### Electron affinity, band gap and ionisation energy of films with (100) faces

Calculated electron affinity, band gap and ionisation energy for 11 films with (100) faces follow. Method: r2SCAN, program: unnamed code.

\begin{tabular}{lrrrrr}
\hline
crystal & crystal structure & film & electron affinity (eV) & band gap (eV) & ionisation energy (eV) \\
\hline
SnSiO4(100) & I-4 & 7.9 Å & 4.96 & 3.8 & 8.8 \\
Lu4S5O(100) & C2 & 9.8 Å & 2.93 & 2.9 & 5.8 \\
LaTaO4(100) & I-4m2 & 10.0 Å & 2.85 & 2.8 & 5.7 \\
Mg2ZnCd2S5(100) & Imm2 & 8.0 Å & 3.63 & 2.7 & 6.4 \\
GaAlN2(100) & P-4m2 & 14.1 Å & 3.27 & 2.6 & 5.8 \\
ZnCd2S3(100) & C2 & 6.0 Å & 3.87 & 2.4 & 6.2 \\
Na3BiO4(100) & I-42m & 5.2 Å & 3.84 & 2.2 & 6.1 \\
Y2ScInN4(100) & I-4m2 & 7.2 Å & 2.24 & 1.5 & 3.7 \\
AlAgHg2S4(100) & I-42m & 14.4 Å & 5.19 & 1.3 & 6.5 \\
Ag2S(100) & P4\_32\_12 & 8.9 Å & 4.46 & 1.2 & 5.7 \\
GeSn4Te5(100) & I4 & 19.7 Å & 3.72 & 0.8 & 4.5 \\
\hline
\end{tabular}

A larger electron affinity generally goes with a higher ionisation energy, though not in every case. The tendency does not hold for Ag2S(100) and Mg2ZnCd2S5(100). Despite a larger electron affinity (4.46 eV against 3.63 eV), Ag2S(100) has a lower ionisation energy, 5.7 eV against 6.4 eV. The same break in the trend shows for GeSn4Te5(100) and Lu4S5O(100). The electron affinity of GeSn4Te5(100) is larger, 3.72 eV against 2.93 eV, while its ionisation energy (4.5 eV) is lower than that of Lu4S5O(100) (5.8 eV).